Calculated values of change in volume per atom and distance to the site's neighbours across point defects in crystals that contain oxygen

Below we give the change in volume per atom and distance to the site's neighbours for 11 point defects in crystals that contain oxygen, as calculated with PET-OMat-S in UPET.

| crystal | crystal structure | defect | change in volume (%) | mean distance to neighbours (Å) |
|---|---|---|---|---|
| Be2Al3GaO8 | Pm | Si-doped, cell of 42 atoms | -0.7 | 1.6664 |
| SrTiO3 | cubic perovskite | P-doped, cell of 40 atoms | -2.5 | 1.7799 |
| CaGe2O5 | Pbam | Ga-doped, cell of 32 atoms | 1.0 | 1.9491 |
| Li2CuO2 | Immm | Fe-doped, cell of 25 atoms | 1.2 | 2.0271 |
| BaSnO3 | cubic perovskite | Sb-doped, cell of 35 atoms | 0.2 | 2.0389 |
| ScNbO4 | Pmc2_1 | Zr-doped, cell of 24 atoms | 1.3 | 2.1758 |
| LiTaO3 | R3c | B-doped, cell of 40 atoms | -1.8 | 2.1783 |
| LiO | P6_3/mmc | Ca-doped, cell of 72 atoms | 2.8 | 2.2732 |
| ZnO | rock salt | 12.5% Y | 8.9 | 2.2736 |
| Ga2O3 | R-3c | 8.33% As | 11.3 | 2.4673 |
| SrCaTi2O6 | I-42m | Ba-doped, cell of 40 atoms | 1.1 | 2.8196 |

Of all entries, Ba-doped SrCaTi2O6 shows the largest distance to the site's neighbours, at 2.8196 Å, while Si-doped Be2Al3GaO8 shows the smallest distance to the site's neighbours, at 1.6664 Å. The change in volume per atom and the distance to the site's neighbours follow a common trend: where the change in volume per atom is larger, the distance to the site's neighbours is usually larger too. One exception is Ga-doped CaGe2O5: its change in volume per atom is larger than that of B-doped LiTaO3 (1.0 % against -1.8 %), yet its distance to the site's neighbours is smaller (1.9491 Å against 2.1783 Å).